**Films with (111) faces: maximum atomic spin moment and mean nearest-neighbour distance**

Set: 13 films with (111) faces. Quantities: maximum atomic spin moment and mean nearest-neighbour distance. Source: PBEsol calculations in Quantum ESPRESSO 7.5.

\begin{tabular}{lrrrr}
\hline
crystal & crystal structure & film & max. spin moment of an atom (μB) & mean nearest-neighbour distance (Å) \\
\hline
Mo3S2O4(111) & – & 8 Å, S at the surface & 1.01 & 2.16 \\
V2Ni3Si4(111) & – & 9 Å, V at the surface & 1.08 & 2.31 \\
Fe(111) & bcc & 12.1 Å & 2.76 & 2.37 \\
Co(111) & fcc & 8.0 Å & 1.78 & 2.39 \\
Ti4V2Ni3(111) & – & 10 Å, V at the surface & 1.72 & 2.44 \\
MnNi3(111) & Cu3Au type & 6.1 Å & 3.42 & 2.45 \\
Mn2Ni3Pd3(111) & – & 8 Å, Pd at the surface & 3.38 & 2.47 \\
Mn3Ge(111) & Cu3Au type & 6.2 Å & 2.01 & 2.47 \\
Ni3Cu2Au3(111) & – & 9 Å, Ni at the surface & 0.63 & 2.52 \\
Ni2Rh3(111) & – & 11 Å, Ni at the surface & 0.69 & 2.55 \\
Ni2Au3(111) & – & 12 Å, Ni at the surface & 0.73 & 2.65 \\
Fe2Au(111) & – & 7 Å, Fe at the surface & 3.03 & 2.69 \\
Pt3Ru2Sn4(111) & – & 11 Å, Ru at the surface & 0.72 & 2.69 \\
\hline
\end{tabular}

The maximum atomic spin moment and the mean nearest-neighbour distance show no clear relation in this table. The maximum atomic spin moment is largest for MnNi3(111) and smallest for Ni3Cu2Au3(111). The two values are 3.42 μB and 0.63 μB. Split the table by whether the crystals contain manganese. The 3 that do have a mean maximum atomic spin moment of 2.94 μB. The others have 1.42 μB.